The longitudinal speed of sound and density below are computed values. We got them with PET-MAD-S 1.6 in UPET 0.3.1, for 11 crystals that contain hafnium.

```
crystal     structure  longitudinal speed of sound (km/s)  density (g/cm³)
HfTiTe4            Pc                                 3.6              7.4
HfSi3Pb2N8         C2                                 5.8              7.4
Hf2Ti3C5         R-3m                                 7.5              8.3
Zr2HfCN2       I4/mmm                                 6.7              9.0
Zr2HfN3        I4/mmm                                 6.5              9.3
Hf2SiC         Pmn2_1                                 5.0             10.2
Hf2NbVN4          P-1                                 6.3             10.7
Hf2Nb2CN3        R-3m                                 6.2             10.8
Hf3Nb2C5       I4/mmm                                 6.6             10.9
ZrHf4CN4          R3m                                 5.8             12.2
HfWN2             P-6                                 5.9             14.0
```

Compare the longitudinal speed of sound with the density. There's no clear pattern in this table.